The table lists the density of states near the Fermi level and change in volume per atom of 11 point defects in crystals that contain nitrogen. All values were calculated with PBEsol in VASP.

\begin{tabular}{lrrrr}
\hline
crystal & crystal structure & defect & DOS within 0.4 eV of the Fermi level (states/eV per atom) & change in volume (\%) \\
\hline
TaNb4N5 & Cm & 10\% O & 0.16 & 0.188 \\
TaNb2N3 & Amm2 & 16.7\% S & 0.19 & 7.359 \\
Hf3C2N & I4/mmm & Zr-doped, cell of 30 atoms & 0.20 & 0.284 \\
NbN & WC type & 25\% Sn, +0.75\% biaxial strain in the (0001) plane & 0.28 & 3.744 \\
HfN & rock salt & 6.25\% Sn & 0.30 & 1.654 \\
Zr2HfN3 & P-3m1 & 8.33\% O & 0.31 & -0.027 \\
Na2BrN & P-6m2 & O-doped, cell of 32 atoms & 0.32 & -1.095 \\
HfTi2N3 & P-3m1 & 8.33\% Se & 0.41 & 6.040 \\
TiN & NiAs type & Cl-doped, cell of 36 atoms & 0.41 & 3.074 \\
Nb2Cr2CN & P4mm & Zr-doped, cell of 24 atoms & 0.49 & 1.227 \\
TiMoN2 & P-6m2 & 25\% Sn & 0.51 & 4.151 \\
\hline
\end{tabular}

The change in volume per atom ranges from -1.095 % for O-doped Na2BrN to 7.359 % for TaNb2N3 with 16.7% S. For these crystals, the density of states near the Fermi level cannot be told from the change in volume per atom. No clear relation is found. Of these crystals, 3 contain titanium. Their mean change in volume per atom is 4.422 %. For the others, it is 1.667 %.